For 8 crystals of two elements, elastic constant C11, elastic constant C44 and product of resistivity and mean free path were calculated with LDA using VASP 6.6.1. The results are tabulated below.

```
crystal  structure  C11 (GPa)  C44 (GPa)  resistivity × mean free path (×10⁻¹⁶ Ω m²)
VCr      CsCl type      445.2         37                                        5.44
MgRh     CsCl type      203.3         86                                        7.62
AlPd     CsCl type      221.4         93                                        7.88
ScSe     rock salt      245.0         26                                        9.31
LaS      rock salt      236.7         23                                       10.82
LaSe     rock salt      210.0         16                                       11.59
LaTe     rock salt      172.6          8                                       13.52
ScSb     rock salt      182.4         24                                       34.91
```

The product of resistivity and mean free path is largest for ScSb, at 34.91 ×10⁻¹⁶ Ω m², and smallest for VCr, at 5.44 ×10⁻¹⁶ Ω m². Crystals with a larger product of resistivity and mean free path mostly have a lower elastic constant C44.

An exception: the product of resistivity and mean free path of AlPd is larger than that of VCr (7.88 ×10⁻¹⁶ Ω m² against 5.44 ×10⁻¹⁶ Ω m²), whereas its elastic constant C44 is higher (93 GPa against 37 GPa). ScSb is a further exception: its product of resistivity and mean free path is larger than that of LaSe (34.91 ×10⁻¹⁶ Ω m² against 11.59 ×10⁻¹⁶ Ω m²), yet its elastic constant C44 is higher (24 GPa against 16 GPa). Along LaS 10.82 ×10⁻¹⁶ Ω m², LaSe 11.59 ×10⁻¹⁶ Ω m², LaTe 13.52 ×10⁻¹⁶ Ω m², where only one element changes down its group, the product of resistivity and mean free path rises at each step.